Table of computed volumes per atom for crystals that contain molybdenum

Below we give the volumes per atom for 9 crystals that contain molybdenum, as calculated with PBE+D3(BJ) in VASP. The mean atomic mass column reflects the composition only and is not a result of the calculations.

| crystal | volume per atom (Å³) | mean atomic mass (u) |
|---|---|---|
| WMoSe6 (Pmma) | 32.083 | 94.2 |
| WMoTe4 (Cm) | 24.361 | 131.7 |
| MoSnTeSe3 (P3m1) | 23.500 | 96.5 |
| TiMoTe2Se2 (P-6m2) | 22.307 | 92.8 |
| MoTeSe (Pnma) | 21.853 | 100.8 |
| NbMoTeSe3 (P3m1) | 21.501 | 92.2 |
| ReMo3Se8 (Pmm2) | 19.600 | 92.2 |
| NbMoS4 (Pmmn) | 17.911 | 52.8 |
| TaW2MoS8 (Pmm2) | 17.653 | 75.1 |

- With 32.083 Å³, WMoSe6 reaches the largest volume per atom of the set. TaW2MoS8 marks the other end with 17.653 Å³.
- The volume per atom and the mean atomic mass follow a common trend: where the volume per atom is larger, the mean atomic mass is usually higher too.
- One exception is WMoSe6: its volume per atom is larger than that of MoTeSe (32.083 Å³ against 21.853 Å³), yet its mean atomic mass is lower (94.2 u against 100.8 u).